### Calculated Fermi velocity and density of states near the Fermi level of crystals of three elements

Calculations with PBE, performed in FLEUR MaX-R8.1, provide the Fermi velocity and density of states near the Fermi level of the 16 crystals of three elements gathered in the following table. The structures used here had previously been relaxed with LDA. The mean atomic mass listed in the table follows from the formula alone and was not computed.

| crystal | mean Fermi velocity (×10⁵ m/s) | DOS within 0.2 eV of the Fermi level (states/eV per atom) | mean atomic mass (u) |
|---|---|---|---|
| La2ScHf (Pmm2) | 1.98 | 1.590 | 125.32 |
| FeNi2Pt (Pmmm) | 2.78 | 1.018 | 92.08 |
| CdNiPd2 (Pmm2) | 2.76 | 0.942 | 95.99 |
| FeCo2Si (Heusler) | 2.74 | 0.869 | 50.45 |
| LiFeS2 (P-3m1) | 1.29 | 0.838 | 31.73 |
| ZrNbSi2 (Pmmm) | 5.18 | 0.556 | 60.08 |
| CrWB2 (Amm2) | 4.31 | 0.548 | 64.36 |
| Al2CoNi (P4/mmm) | 3.89 | 0.547 | 42.90 |
| ZrHfSi2 (Pmmm) | 4.47 | 0.425 | 81.47 |
| NbWB2 (Amm2) | 6.03 | 0.363 | 74.59 |
| Au2BrCl (R-3m) | 4.12 | 0.323 | 127.32 |
| Ti2CN (R-3m) | 6.20 | 0.318 | 30.44 |
| WO2F (P4/mmm) | 6.49 | 0.309 | 58.71 |
| CdHgS2 (R-3m) | 4.12 | 0.262 | 94.28 |
| SnPbSb2 (P-6m2) | 6.75 | 0.248 | 142.36 |
| SiGeSn2 (R3m) | 4.66 | 0.177 | 84.53 |

In most cases, a crystal with a higher density of states near the Fermi level than another has a lower Fermi velocity. An example of an exception is provided by ZrNbSi2 and Au2BrCl. The density of states near the Fermi level is higher for ZrNbSi2 (0.556 states/eV per atom) than for Au2BrCl (0.323 states/eV per atom), but the Fermi velocity is higher for ZrNbSi2, at 5.18 ×10⁵ m/s against 4.12 ×10⁵ m/s.

The Fermi velocity ranges from 1.29 ×10⁵ m/s for LiFeS2 to 6.75 ×10⁵ m/s for SnPbSb2. The mean Fermi velocity is 2.27 ×10⁵ m/s among the 3 crystals that contain iron and 4.69 ×10⁵ m/s among the remaining ones.